Calculations with SevenNet-0+D3(BJ) in SevenNet gave the volume per atom, Poisson's ratio and formation energy of 8 crystals that contain copper, which are collected in the table.

| crystal | structure | volume per atom (Å³) | Poisson's ratio | formation energy (eV/atom) |
|---|---|---|---|---|
| AlGaCu2O4 | C2/m | 10.5 | 0.3468 | -1.749 |
| AlGaCu2O4 | P-3m1 | 10.5 | 0.3514 | -1.746 |
| GaCuS2 | Ama2 | 18.4 | 0.3600 | -0.608 |
| TaCuO3 | R-3c | 11.1 | 0.3739 | -2.028 |
| ScGaCu2O4 | P-3m1 | 11.9 | 0.3796 | -1.870 |
| La2YCu3O6 | C2/m | 17.1 | 0.4034 | -2.351 |
| Nb4Cu2O11 | C2/m | 14.1 | 0.4132 | -2.075 |
| Y2Cu3BiO6 | C2/m | 16.0 | 0.4180 | -1.895 |

The Poisson's ratio ranges from 0.3468 for AlGaCu2O4 (C2/m) to 0.4180 for Y2Cu3BiO6. In general, the formation energy is lower where the Poisson's ratio is higher. Compared with AlGaCu2O4 (C2/m), GaCuS2 has a higher Poisson's ratio, 0.3600 against 0.3468. Its formation energy, however, is higher: -0.608 eV/atom against -1.749 eV/atom. The mean Poisson's ratio is 0.3594 among the 4 crystals that contain gallium and 0.4021 among the remainder.